### Computed surface energy and mean nearest-neighbour distance for films that contain zinc

The 17 films that contain zinc in the table were treated with PET-OMAD-S in UPET 0.3.1, and their surface energy and mean nearest-neighbour distance are given as calculated.

```json
[
  {"crystal": "Ca2ZnSn(010)", "crystal structure": "Amm2", "film": "6.5 Å", "surface energy (J/m²)": 0.657, "mean nearest-neighbour distance (Å)": 2.9288},
  {"crystal": "ScZn3(0001)", "crystal structure": "P6_3/mmc", "film": "4.3 Å", "surface energy (J/m²)": 1.268, "mean nearest-neighbour distance (Å)": 2.6754},
  {"crystal": "ScZnAlPd(110)", "crystal structure": "F-43m", "film": "11.3 Å", "surface energy (J/m²)": 1.305, "mean nearest-neighbour distance (Å)": 2.6475},
  {"crystal": "ZnPt(110)", "crystal structure": "P4/mmm", "film": "14.2 Å", "surface energy (J/m²)": 1.701, "mean nearest-neighbour distance (Å)": 2.6271},
  {"crystal": "ZnTe(110)", "crystal structure": "zinc blende", "film": "4.3 Å", "surface energy (J/m²)": 0.276, "mean nearest-neighbour distance (Å)": 2.5610},
  {"crystal": "ZnCu(110)", "crystal structure": "CsCl type", "film": "14.7 Å", "surface energy (J/m²)": 1.340, "mean nearest-neighbour distance (Å)": 2.5074},
  {"crystal": "Zn2HgSe3(100)", "crystal structure": "Imm2", "film": "6.1 Å", "surface energy (J/m²)": 0.337, "mean nearest-neighbour distance (Å)": 2.4301},
  {"crystal": "MgZnSe2(10-10)", "crystal structure": "P6_3mc", "film": "7.2 Å", "surface energy (J/m²)": 0.402, "mean nearest-neighbour distance (Å)": 2.4267},
  {"crystal": "ZnCd4Se3S2(100)", "crystal structure": "Imm2", "film": "4.2 Å", "surface energy (J/m²)": 0.312, "mean nearest-neighbour distance (Å)": 2.4166},
  {"crystal": "ZnCd2Hg2S5(010)", "crystal structure": "Cm", "film": "4.1 Å", "surface energy (J/m²)": 0.284, "mean nearest-neighbour distance (Å)": 2.3708},
  {"crystal": "Zn4TeSe2S(100)", "crystal structure": "I-42m", "film": "14.2 Å", "surface energy (J/m²)": 0.825, "mean nearest-neighbour distance (Å)": 2.3549},
  {"crystal": "MgZnS2(11-20)", "crystal structure": "R3m", "film": "7.8 Å", "surface energy (J/m²)": 0.527, "mean nearest-neighbour distance (Å)": 2.3041},
  {"crystal": "Zn3CdHgS5(11-20)", "crystal structure": "R3m", "film": "3.9 Å", "surface energy (J/m²)": 0.302, "mean nearest-neighbour distance (Å)": 2.3001},
  {"crystal": "Zn3SeS2(11-20)", "crystal structure": "P3m1", "film": "5.8 Å", "surface energy (J/m²)": 0.485, "mean nearest-neighbour distance (Å)": 2.2896},
  {"crystal": "Zn4SeS3(11-20)", "crystal structure": "P3m1", "film": "7.6 Å", "surface energy (J/m²)": 0.405, "mean nearest-neighbour distance (Å)": 2.2816},
  {"crystal": "MgZnO2(010)", "crystal structure": "Cmmm", "film": "3.9 Å", "surface energy (J/m²)": 3.280, "mean nearest-neighbour distance (Å)": 1.9066},
  {"crystal": "ZnAl3C3(11-20)", "crystal structure": "R3m", "film": "5.1 Å", "surface energy (J/m²)": 1.778, "mean nearest-neighbour distance (Å)": 1.8905}
]
```

At the top of the mean nearest-neighbour distance scale stands Ca2ZnSn(010) with 2.9288 Å, at the bottom ZnAl3C3(11-20) with 1.8905 Å. Across the table, the surface energy varies without evident dependence on the mean nearest-neighbour distance. MgZnO2(010) and ZnAl3C3(11-20) are almost alike in mean nearest-neighbour distance, at 1.9066 Å and 1.8905 Å, while their values of surface energy, 3.280 J/m² and 1.778 J/m², are well apart.